The table below gives the elastic constant C12, elastic constant C13 and longitudinal speed of sound of 8 crystals of space group R3m. All values come from PET-OMAD-S calculations carried out in UPET 0.3.1.

```json
[
  {"crystal": "TiMoCN", "C12 (GPa)": 171.45, "C13 (GPa)": 197, "longitudinal speed of sound (km/s)": 8.341},
  {"crystal": "TaAlSiC", "C12 (GPa)": 117.34, "C13 (GPa)": 96, "longitudinal speed of sound (km/s)": 5.921},
  {"crystal": "Zr3CN", "C12 (GPa)": 75.69, "C13 (GPa)": 86, "longitudinal speed of sound (km/s)": 6.284},
  {"crystal": "Si7Ge3", "C12 (GPa)": 50.79, "C13 (GPa)": 42, "longitudinal speed of sound (km/s)": 6.569},
  {"crystal": "Pb4TeSeS2", "C12 (GPa)": 25.76, "C13 (GPa)": 40, "longitudinal speed of sound (km/s)": 3.158},
  {"crystal": "Zn3BeCd3Se7", "C12 (GPa)": 39.94, "C13 (GPa)": 39, "longitudinal speed of sound (km/s)": 3.998},
  {"crystal": "GeTe", "C12 (GPa)": 20.10, "C13 (GPa)": 28, "longitudinal speed of sound (km/s)": 3.471},
  {"crystal": "Ga6InSb7", "C12 (GPa)": 29.82, "C13 (GPa)": 25, "longitudinal speed of sound (km/s)": 3.750}
]
```

The table shows a general tendency for the elastic constant C12 to rise as the longitudinal speed of sound rises. Si7Ge3 and TaAlSiC depart from the trend. With a longitudinal speed of sound of 6.569 km/s, Si7Ge3 exceeds TaAlSiC (5.921 km/s), yet the elastic constant C12 of Si7Ge3, 50.79 GPa, is lower than that of TaAlSiC, 117.34 GPa. If we separate the 3 crystals that contain carbon from the rest, their mean longitudinal speed of sound is 6.849 km/s, against 4.189 km/s for the remainder.